Results for crystals that contain oxygen: Debye temperature and Young's modulus

The following table contains the calculated Debye temperature and Young's modulus for 8 crystals that contain oxygen. All values were obtained with MACE-MPA-0 in MACE.

```json
[
  {"crystal": "MnSnO3", "structure": "R3c", "elastic Debye temperature (K)": 483.62, "Young's modulus (GPa)": 177},
  {"crystal": "LuY2ScO6", "structure": "R3", "elastic Debye temperature (K)": 475.96, "Young's modulus (GPa)": 182},
  {"crystal": "NbAlO4", "structure": "Pmn2_1", "elastic Debye temperature (K)": 469.60, "Young's modulus (GPa)": 113},
  {"crystal": "TiTaPb2O6", "structure": "Fm-3m", "elastic Debye temperature (K)": 372.13, "Young's modulus (GPa)": 170},
  {"crystal": "MnZnO2", "structure": "P3m1", "elastic Debye temperature (K)": 344.82, "Young's modulus (GPa)": 78},
  {"crystal": "Ta2Nb4O15", "structure": "Cm", "elastic Debye temperature (K)": 326.93, "Young's modulus (GPa)": 84},
  {"crystal": "SrCaPt3O8", "structure": "R3m", "elastic Debye temperature (K)": 305.51, "Young's modulus (GPa)": 100},
  {"crystal": "LaCrTeO6", "structure": "P-31m", "elastic Debye temperature (K)": 302.60, "Young's modulus (GPa)": 69}
]
```

The highest Young's modulus in the set belonged to LuY2ScO6, at 182 GPa, while LaCrTeO6 had the lowest Young's modulus, at 69 GPa. When the crystals were compared pairwise, the one with the higher Young's modulus usually also had the higher Debye temperature. Compared with MnZnO2, SrCaPt3O8 had a higher Young's modulus (100 GPa against 78 GPa) but a lower Debye temperature (305.51 K against 344.82 K), contrary to the trend.